Computed mean nearest-neighbour distance, bulk modulus, formation energy and transverse speed of sound of selected crystals of space group C2/m

We report calculated mean nearest-neighbour distance, bulk modulus, formation energy and transverse speed of sound for 11 crystals of space group C2/m. Calculations used MACE-MPA-0+D3(BJ) in MACE.

<table>
<tr><th>crystal</th><th>mean nearest-neighbour distance (Å)</th><th>bulk modulus (GPa)</th><th>formation energy (eV/atom)</th><th>transverse speed of sound (km/s)</th></tr>
<tr><td>La2LuAlO6</td><td>2.0325</td><td>174.5</td><td>-3.6568</td><td>2.95</td></tr>
<tr><td>Y6TaNbO14</td><td>2.1040</td><td>165.0</td><td>-3.5724</td><td>3.91</td></tr>
<tr><td>YAlO3</td><td>1.9714</td><td>164.7</td><td>-3.3473</td><td>3.93</td></tr>
<tr><td>Mg2SiGeO6</td><td>1.8815</td><td>197.7</td><td>-2.5424</td><td>4.49</td></tr>
<tr><td>Zn2Al2GaInO8</td><td>1.9645</td><td>174.6</td><td>-2.3041</td><td>3.78</td></tr>
<tr><td>YAl2Cu3O6</td><td>1.8939</td><td>149.7</td><td>-2.2540</td><td>3.47</td></tr>
<tr><td>Y2Sc9GaN12</td><td>2.2230</td><td>191.3</td><td>-1.8614</td><td>5.44</td></tr>
<tr><td>LiNbSO</td><td>2.1803</td><td>115.1</td><td>-1.8118</td><td>3.45</td></tr>
<tr><td>MgZn6O7</td><td>2.1346</td><td>188.1</td><td>-1.6963</td><td>3.46</td></tr>
<tr><td>Zn2GePb2O8</td><td>1.9769</td><td>64.1</td><td>-1.2972</td><td>2.08</td></tr>
<tr><td>Ca6Si2SO</td><td>2.5189</td><td>51.8</td><td>-1.2868</td><td>3.18</td></tr>
</table>

The data show a general trend of bulk modulus rising with transverse speed of sound. YAlO3 deviates from this trend: its transverse speed of sound (3.93 km/s) exceeds that of MgZn6O7 (3.46 km/s), yet its bulk modulus (164.7 GPa) is lower than that of MgZn6O7 (188.1 GPa). The transverse speed of sound of Y2Sc9GaN12, 5.44 km/s, is the maximum of the set. The minimum, 2.08 km/s, belongs to Zn2GePb2O8.

Calculations of this type do not determine synthesisability. Several of the crystals considered may exist only on paper.